# Worked example: band gaps of crystals that contain caesium

We look at 6 crystals that contain caesium. The table gives their band gaps. The values were calculated in ABINIT with PW91. The atomic positions and cells had already been relaxed with PBE. Note the mean atomic mass column. It is taken from the formula, not from the calculations.

| crystal | structure | mean atomic mass (u) | band gap (eV) |
|---|---|---|---|
| Cs6Cl4O | R-3c | 86.8 | 2.06 |
| Cs4HBr2F | Cmmm | 88.9 | 3.17 |
| Cs6I4O | R-3c | 120.1 | 1.93 |
| Cs2TeSe2 | Cmc2_1 | 110.3 | 0.79 |
| Cs6Br4O | R-3c | 103.0 | 1.88 |
| Cs2NiF6 | Fm-3m | 48.7 | 1.59 |

Compare the mean atomic mass with the band gap. No clear pattern appears. Going down the group in Cs6Cl4O 2.06 eV, Cs6Br4O 1.88 eV, Cs6I4O 1.93 eV, the band gap does not follow a single trend.